## Single layers compared by electron affinity and ionisation energy

Calculated values of electron affinity and ionisation energy for 16 single layers are collected in the table. The calculations used rSCAN in GPAW 26.7.0. All structures come from an earlier relaxation with PBE, a different method.

| crystal | electron affinity (eV) | ionisation energy (eV) |
|---|---|---|
| WMoS4 | 5.97 | 6.01 |
| MoBr2O2 | 5.78 | 7.35 |
| NbIrS4 | 5.10 | 5.41 |
| PtSnS4 | 5.06 | 6.52 |
| CrCl3 | 5.02 | 7.49 |
| CrMoGe2Te6 | 4.83 | 5.34 |
| Hf4Te4SeS3 | 4.82 | 4.85 |
| HfTeSe | 4.81 | 4.98 |
| HfTeS | 4.69 | 4.76 |
| As2Se3 | 4.57 | 5.43 |
| Bi2Se3 | 4.53 | 5.92 |
| GaInSe2 | 4.30 | 6.14 |
| Ga6Te2Se3S | 3.96 | 5.95 |
| Ga3TeSe2 | 3.95 | 5.92 |
| Ga3TeS2 | 3.94 | 5.99 |
| CaCdCl4 | 3.88 | 8.52 |

Of the crystals in the table, CaCdCl4 has the highest ionisation energy, 8.52 eV, and HfTeS the lowest ionisation energy, 4.76 eV. In this table the ionisation energy and the electron affinity show no clear relation. The ionisation energy hardly separates WMoS4 (6.01 eV) from Bi2Se3 (5.92 eV). Their electron affinity, however, does: 5.97 eV for WMoS4 and 4.53 eV for Bi2Se3.